# A table of density, volume per atom and minimum direct gap for crystals of space group Pm that contain arsenic

For 9 crystals of space group Pm that contain arsenic we calculated the density, volume per atom and minimum direct gap with PBEsol, using VASP 6.6.1, and the results are collected in the table below. The mean atomic mass is not a result of the calculations but follows directly from the formula.

```
crystal	density (g/cm³)	volume per atom (Å³)	mean atomic mass (u)	minimum direct gap (eV)
AlGa2AsN4	5.23	11.8	37.2	0.86
Al2GaAsN4	4.60	11.5	31.8	1.19
Na2AsPH8O10	2.43	9.9	14.5	4.33
Ga7BAs8	5.34	21.3	68.6	0.37
Al6As5P	3.49	22.5	47.3	1.31
Al3GaAs3P	3.80	22.2	50.8	1.23
Ga5InAs4P2	5.04	22.7	68.8	0.53
AlGa3SbAs2P	4.78	23.4	67.3	0.43
AlIn2As3	5.07	26.3	80.2	0.24
```

- The minimum direct gap is largest for Na2AsPH8O10 (4.33 eV) and smallest for AlIn2As3 (0.24 eV).
- As a rule, though not in every case, the crystals with a larger minimum direct gap are those with a lower density.
- AlGa2AsN4 and AlGa3SbAs2P go against this tendency: with a minimum direct gap of 0.86 eV, AlGa2AsN4 exceeds AlGa3SbAs2P (0.43 eV) in this respect, yet its density, 5.23 g/cm³, is higher than that of AlGa3SbAs2P, 4.78 g/cm³.
- Averaged over the 6 crystals that contain gallium, the minimum direct gap is 0.77 eV, whereas the remaining crystals average 1.96 eV.

Calculations of this kind leave open whether every crystal here can be made, and some of them exist only on paper.